**Calculated mean nearest-neighbour distance, work function and band gap of single layers**

Here I collect 9 single layers together with their mean nearest-neighbour distance, work function and band gap. All values come from my own PBE calculations in GPAW.

\begin{tabular}{lrrr}
\hline
crystal & mean nearest-neighbour distance (Å) & work function (eV) & band gap (eV) \\
\hline
ReWSn2S8 & 2.441 & 5.675 & 0.000 \\
ZrTiWS6 & 2.451 & 5.505 & 0.000 \\
CrSe2 & 2.489 & 5.532 & 0.000 \\
HfNb3S8 & 2.493 & 6.042 & 0.000 \\
PtWSe4 & 2.549 & 4.870 & 0.000 \\
HfGeSe3S & 2.573 & 5.959 & 0.000 \\
TaNbTe2SeS & 2.589 & 5.098 & 0.000 \\
ZrHf2SnSe8 & 2.699 & 5.760 & 0.000 \\
I & 3.239 & 5.670 & 0.000 \\
\hline
\end{tabular}

Knowing the work function of a crystal in this table tells us little about its mean nearest-neighbour distance. I would single out ReWSn2S8 and I: close in work function (5.675 eV, 5.670 eV), clearly apart in mean nearest-neighbour distance (2.441 Å, 3.239 Å).